Distance to the site's neighbours and change in volume per atom for tin-doped crystals

The table lists the distance to the site's neighbours and change in volume per atom of 9 tin-doped crystals, calculated with PBE in VASP.

\begin{tabular}{lrrrr}
\hline
crystal & crystal structure & defect & mean distance to neighbours (Å) & change in volume (\%) \\
\hline
NaBiTe2 & R-3m & Sn-doped, cell of 28 atoms & 3.1181 & -0.655 \\
Al6Sb4AsP & C222 & Sn-doped, cell of 24 atoms & 2.6669 & 0.122 \\
InP & rock salt & Sn-doped, cell of 32 atoms & 2.7563 & 0.199 \\
Al6SbAs5 & P3m1 & Sn-doped, cell of 48 atoms & 2.6145 & 1.047 \\
KNbF6 & P4\_2/mcm & Sn-doped, cell of 32 atoms & 2.0032 & 1.154 \\
TaNbC2 & P-6m2 & Sn-doped, cell of 36 atoms & 2.4570 & 1.193 \\
GaInAs2 & P3m1 & Sn-doped, cell of 36 atoms & 2.7264 & 1.228 \\
Ge3N4 & I-43d & Sn-doped, cell of 28 atoms & 2.0399 & 2.488 \\
SiGeO4 & Cmmm & Sn-doped, cell of 24 atoms & 2.0208 & 3.977 \\
\hline
\end{tabular}

There is a general tendency for the change in volume per atom to be smaller in crystals where the distance to the site's neighbours is larger. Sn-doped GaInAs2 goes against this tendency. Its distance to the site's neighbours is larger than that of Sn-doped Al6SbAs5 (2.7264 Å against 2.6145 Å), yet its change in volume per atom is larger (1.228 % against 1.047 %). Close in distance to the site's neighbours (2.0032 Å against 2.0208 Å), Sn-doped KNbF6 and Sn-doped SiGeO4 still differ clearly in change in volume per atom (1.154 % against 3.977 %). Of all entries, Sn-doped SiGeO4 reaches the largest change in volume per atom with 3.977 %, while Sn-doped NaBiTe2 stays at -0.655 %, the smallest value listed.